Computed substitution energy and maximum gap near the Fermi level for point defects in crystals that contain oxygen

The table lists substitution energy and maximum gap near the Fermi level for 13 point defects in crystals that contain oxygen, calculated with PBE in CP2K 2026.2.

| crystal | crystal structure | defect | substitution energy (eV) | max. gap near the Fermi level (eV) |
|---|---|---|---|---|
| Sc2O3 | R-3c | As-doped, cell of 40 atoms | 8.562 | 1.369 |
| TaNbO5 | Cm | Mo-doped, cell of 28 atoms | 2.974 | 1.368 |
| AlGaIn2O6 | P-6m2 | Pb-doped, cell of 30 atoms | 2.294 | 0.681 |
| Zr3HfO8 | Pmm2 | Y-doped, cell of 48 atoms | 2.180 | 4.074 |
| WTeO6 | R-3 | Mo-doped, +1% biaxial strain in the (0001) plane, cell of 32 atoms | 1.603 | 1.372 |
| Al3GaO6 | R3 | Si-doped, cell of 40 atoms | 1.523 | 4.297 |
| ZrHf2TiO8 | I-4 | Si-doped, cell of 48 atoms | 1.309 | 3.325 |
| LiTaO3 | R3c | Nb-doped, cell of 40 atoms | 1.254 | 3.617 |
| Li2TaNbO6 | R3 | Hf-doped, cell of 40 atoms | 1.222 | 3.394 |
| ScTaO4 | C2/c | La-doped, cell of 24 atoms | 0.444 | 3.756 |
| LiNbO3 | R3c | Hf-doped, cell of 40 atoms | 0.009 | 3.419 |
| TiO2 | P4_2/mnm | Hf-doped, cell of 24 atoms | −1.569 | 1.971 |
| MgZn3O4 | P3m1 | Al-doped, cell of 32 atoms | −2.778 | 1.176 |

Maximum gap near the Fermi level and substitution energy show no clear relation in this table. The highest substitution energy in the table belongs to As-doped Sc2O3 (8.562 eV), the lowest to Al-doped MgZn3O4 (−2.778 eV). The maximum gap near the Fermi level of As-doped Sc2O3 and Mo-doped WTeO6 is almost equal, 1.369 eV and 1.372 eV. Their substitution energy differs clearly: 8.562 eV against 1.603 eV. Neutral defects only. Each energy assumes atoms are exchanged with the pure elements.